On the mean nearest-neighbour distance, elastic constant C44, Poisson's ratio and elastic constant C11 of crystals that contain palladium

This section turns to 8 crystals that contain palladium, whose mean nearest-neighbour distance, elastic constant C44, Poisson's ratio and elastic constant C11 were computed with LDA as implemented in the unnamed plane-wave code and are listed in the table that follows.

```
crystal                mean nearest-neighbour distance (Å)  C44 (GPa)  Poisson's ratio  C11 (GPa)
Cs2PdC2 (P-3m1)                                      2.178        4.4            0.335      38.71
Rb2PdC2 (P-3m1)                                      2.118        5.3            0.324      41.13
K2PdC2 (P-3m1)                                       2.061        6.3            0.317      44.07
Na2PdC2 (P-3m1)                                      1.920       10.0            0.314      52.20
YPdSn (half-Heusler)                                 2.811       23.7            0.363     157.41
CePdSn (half-Heusler)                                2.845       28.4            0.341     167.76
ScPdSn (half-Heusler)                                2.711       33.6            0.356     167.04
LiPd7 (Fm-3m)                                        2.693       86.7            0.356     250.79
```

As a rough tendency, rather than a strict rule, the elastic constant C44 is higher for those crystals whose elastic constant C11 is higher. The comparison between CePdSn and ScPdSn does not fit this picture. The elastic constant C11 of CePdSn is 167.76 GPa, higher than the 167.04 GPa of ScPdSn, but the elastic constant C44 of CePdSn is lower, at 28.4 GPa compared with 33.6 GPa. The highest elastic constant C44 in the table is found for LiPd7, namely 86.7 GPa, and the lowest for Cs2PdC2, namely 4.4 GPa.